Here we look at 15 crystals that contain palladium. Their densities were calculated with PET-OMat-S in UPET and are given in the table. The mean atomic mass simply follows from each formula and does not come from the calculations.

```
crystal            density (g/cm³)  mean atomic mass (u)
AuPd (Fd-3m)                15.071                151.69
CrPdPt3 (Cm)                16.482                148.73
CoPdSO (R3m)                 6.695                 53.35
AgPd (P3m1)                 10.828                107.15
CoCuPdSn (Pmm2)              9.796                 86.90
Cu5PdSn2 (Pmm2)              9.284                 82.70
LaPd (Cmcm)                  7.877                122.66
NaPdSi2 (Cmcm)               4.170                 46.40
CoPdSi2 (Pmc2_1)             6.922                 55.38
Fe7Pd (Im-3m)                8.400                 62.17
Sr2InPd2 (C2/c)              6.332                100.58
Co2Ni2PdPt (P3m1)           11.739                 89.46
PdTeSe (P3m1)                7.602                104.33
AgHgPd2 (C2/m)              12.505                130.32
AuPd (R-3m)                 15.196                151.69
```

On the whole, the mean atomic mass goes up with the density: where the density is higher, the mean atomic mass tends to be higher too. The tendency does not hold everywhere. Compare Fe7Pd and Sr2InPd2: the density is 8.400 g/cm³ for Fe7Pd and 6.332 g/cm³ for Sr2InPd2, while the mean atomic mass is 62.17 u for Fe7Pd and 100.58 u for Sr2InPd2, so the mean atomic mass of Fe7Pd is lower. Although the atoms of Sr2InPd2 are heavier, it is the less dense of the two because they take up more room, with a volume per atom of 26.378 Å³ against 12.290 Å³ for Fe7Pd. Density is the mean atomic mass divided by the volume per atom, so the extra room outweighs the extra mass.